### Table of degree of spin polarisation near the Fermi level, Fermi velocity and maximum atomic spin moment: crystals that contain iron

For 12 crystals that contain iron, the degree of spin polarisation near the Fermi level, Fermi velocity and maximum atomic spin moment below were computed with vdW-DF-C09 using SIESTA. All structures had been relaxed with PBEsol first. The column of mean atomic mass is taken from the formula alone.

| crystal | degree of spin polarisation (%) | mean Fermi velocity (×10⁵ m/s) | max. spin moment of an atom (μB) | mean atomic mass (u) |
|---|---|---|---|---|
| Ti2MnFe (P4/mmm) | 27.94 | 3.9 | 0.591 | 51.6 |
| V2MnFe (P4/mmm) | 42.80 | 2.5 | 0.631 | 53.2 |
| FeNiB2 (Amm2) | 4.34 | 2.9 | 0.852 | 34.0 |
| Ta2MnFe (P4/mmm) | 57.58 | 3.7 | 0.920 | 118.2 |
| Nb2MnFe (P4/mmm) | 47.36 | 3.3 | 0.988 | 74.1 |
| MnFeMo2 (P4/mmm) | 18.76 | 2.5 | 1.862 | 75.7 |
| GaFe3 (Fm-3m) | 39.63 | 2.6 | 2.347 | 59.3 |
| FeNi (C2/m) | 54.29 | 3.0 | 2.492 | 57.3 |
| FeCoNi2 (F-43m) | 65.39 | 2.2 | 2.678 | 58.0 |
| FeCoNiPt (P2/m) | 55.06 | 3.3 | 2.820 | 92.1 |
| FePd (P3m1) | 69.02 | 2.8 | 2.842 | 81.1 |
| FePt3 (Cu3Au type) | 36.72 | 3.1 | 3.239 | 160.3 |

- FePt3 has the largest maximum atomic spin moment in the table, 3.239 μB, and Ti2MnFe the smallest, 0.591 μB.
- Crystals with a higher mean atomic mass mostly have a larger maximum atomic spin moment as well.
- Ta2MnFe goes against this: its mean atomic mass is higher than that of FeCoNi2 (118.2 u against 58.0 u), yet its maximum atomic spin moment is smaller (0.920 μB against 2.678 μB).
- The same holds for Nb2MnFe relative to FeNi: with 74.1 u against 57.3 u, Nb2MnFe has the higher mean atomic mass, and its maximum atomic spin moment is nevertheless smaller, at 0.988 μB against 2.492 μB.
- For V2MnFe 0.631 μB, Nb2MnFe 0.988 μB, Ta2MnFe 0.920 μB, where only one element changes down its group, the maximum atomic spin moment follows no single direction.
- The 5 crystals that contain manganese have a mean maximum atomic spin moment of 0.998 μB, the others one of 2.467 μB.